Table entries give the shear modulus, longitudinal speed of sound, Debye temperature and volume per atom for 20 crystals that contain nitrogen. These values come from PET-OMAD-S calculations carried out in UPET 0.3.1.

```
crystal      structure  shear modulus (GPa)  longitudinal speed of sound (km/s)  elastic Debye temperature (K)  volume per atom (Å³)
YSc4N5            R-3m                  155                                 9.1                            820                 11.75
Hf3Si3N8          P31c                   38                                 5.7                            344                 13.27
ScAl6GaN8           P1                   96                                 9.3                            762                 11.02
Al2GaN3          I-4m2                  109                                 8.9                            759                 10.78
Ta3Nb4N7          C2/m                  114                                 6.3                            481                 10.51
Zr5CN4            R-3m                  139                                 7.6                            632                 11.97
Ti3MoN2           Imm2                   97                                 7.2                            574                 12.07
Ga2In4As3N3       P3m1                   25                                 4.3                            251                 19.65
ZrHfN2           P-6m2                  149                                 6.4                            545                 11.53
TaMo2CN2         P-6m2                  197                                 7.3                            640                 10.22
HfTaNb2N4         P2/m                  156                                 6.6                            551                 10.69
ScAlN2            P3m1                   66                                 8.6                            637                 12.26
HfTaVN3           P3m1                  116                                 5.8                            470                 10.13
Ta5WN6            Pmm2                  198                                 6.2                            541                 10.54
Sc4SeN3          Pm-3m                  118                                 8.3                            696                 13.37
In4AsN3          P-43m                   34                                 4.7                            290                 18.25
Ti2Nb2C3N       I4/mmm                  165                                 8.6                            755                 10.36
CuAsN2           I-42d                   63                                 6.3                            478                 11.17
TaV5CN5           P3m1                  150                                 7.8                            690                  8.89
Ta2Nb2CN          P3m1                   83                                 5.4                            373                 13.47
```

- The table shows a tendency for the longitudinal speed of sound to grow as the Debye temperature grows.
- TaV5CN5 and ScAlN2 run against this tendency. TaV5CN5 has the higher Debye temperature (690 K against 637 K), yet its longitudinal speed of sound is lower (7.8 km/s against 8.6 km/s).
- Averaged over the 3 crystals that contain arsenic, the Debye temperature is 340 K. The remaining crystals average 604 K.